## Computed density, elastic constant C13 and elastic constant C12 of selected crystals of space group P-3m1

Listed here are 10 crystals of space group P-3m1 together with their density, elastic constant C13 and elastic constant C12. The values come from LDA calculations run in SIESTA.

```
crystal   density (g/cm³)  C13 (GPa)  C12 (GPa)
SiGe                 3.94         31         48
Cd2HgF6              7.76        117        105
Sc2AlN3              4.40        105        130
PtSn2S6              5.81         31         50
TiVN2                5.92        247        137
NbVN2                7.57        201        257
Sn3Te2Se             6.50         41         25
Mg2CdBi2             6.95         33         49
Ge3SeS2              5.01         51         30
Cd3SeS2              6.65         68         60
```

The elastic constant C12 ranges from 25 GPa for Sn3Te2Se to 257 GPa for NbVN2. In most cases, a crystal whose elastic constant C13 is higher also has a higher elastic constant C12. One exception is Ge3SeS2. Its elastic constant C13 of 51 GPa is higher than the 31 GPa of PtSn2S6, but its elastic constant C12, 30 GPa, is lower than that of PtSn2S6, 50 GPa. On average, the elastic constant C12 is 175 GPa for the 3 crystals that contain nitrogen, and 52 GPa for the rest.